Fermi velocity, formation energy and density of states near the Fermi level across crystals that contain titanium

Below you'll find 7 crystals that contain titanium with their Fermi velocity, formation energy and density of states near the Fermi level. These are calculated values. The method was LDA, run in CP2K. The mean atomic mass was not calculated. It is read off from the formula of each crystal.

| crystal | structure | mean atomic mass (u) | mean Fermi velocity (×10⁵ m/s) | formation energy (eV/atom) | DOS within 0.2 eV of the Fermi level (states/eV per atom) |
|---|---|---|---|---|---|
| TiC | WC type | 30 | 2.9 | -0.21 | 0.165 |
| TiMo | Cmme | 72 | 3.1 | -0.04 | 1.353 |
| Ti2MnCr | Heusler | 51 | 3.4 | -0.09 | 1.594 |
| TiAl3 | P4/mmm | 32 | 3.9 | -0.19 | 0.731 |
| TiS2 | CdI2 type | 37 | 3.9 | -1.55 | 0.210 |
| TiSe2 | CdI2 type | 69 | 4.4 | -1.18 | 0.311 |
| TiAlN2 | P4/mmm | 26 | 6.8 | -1.80 | 0.247 |

Crystals with a higher density of states near the Fermi level mostly have a higher formation energy as well. It is a tendency, not a strict rule. Compare TiAlN2 with TiC. TiAlN2 has the higher density of states near the Fermi level of the two, 0.247 states/eV per atom against 0.165 states/eV per atom. Its formation energy is still lower, -1.80 eV/atom against -0.21 eV/atom.